A table of work function and density of states near the Fermi level for films with (10-10) faces that contain nitrogen

Using the unnamed code with r2SCAN, the work function and density of states near the Fermi level were calculated for 10 films with (10-10) faces that contain nitrogen. The table below shows what came out. Before these calculations, the crystal structures had been relaxed with PBEsol.

```
crystal	crystal structure	film	work function (eV)	DOS within 0.2 eV of the Fermi level (states/eV per atom)
Hf2CN(10-10)	P-3m1	5.5 Å	3.55	0.689
ZrN(10-10)	NiAs type	8.2 Å	3.61	0.357
Zr2CN(10-10)	R-3m	4.7 Å	4.15	0.516
V2N3(10-10)	P-3m1	4.8 Å	3.89	0.308
Ta2N(10-10)	P-31m	4.6 Å	3.68	0.705
Zr3C2N(10-10)	P-31m	9.7 Å	3.34	0.378
Nb2N(10-10)	P-31m	9.1 Å	3.82	0.641
Ti2CN(10-10)	R-3m	5.2 Å	4.02	0.580
MoN(10-10)	P6_3/mmc	7.4 Å	4.75	0.560
Ta2NbN3(10-10)	P-62c	4.5 Å	4.44	0.779
```

It is natural to ask whether the work function and the density of states near the Fermi level are linked. For the crystals in this table, there is no clear sign that they are. The crystal with the largest work function is MoN(10-10) (4.75 eV), and the one with the smallest work function is Zr3C2N(10-10) (3.34 eV).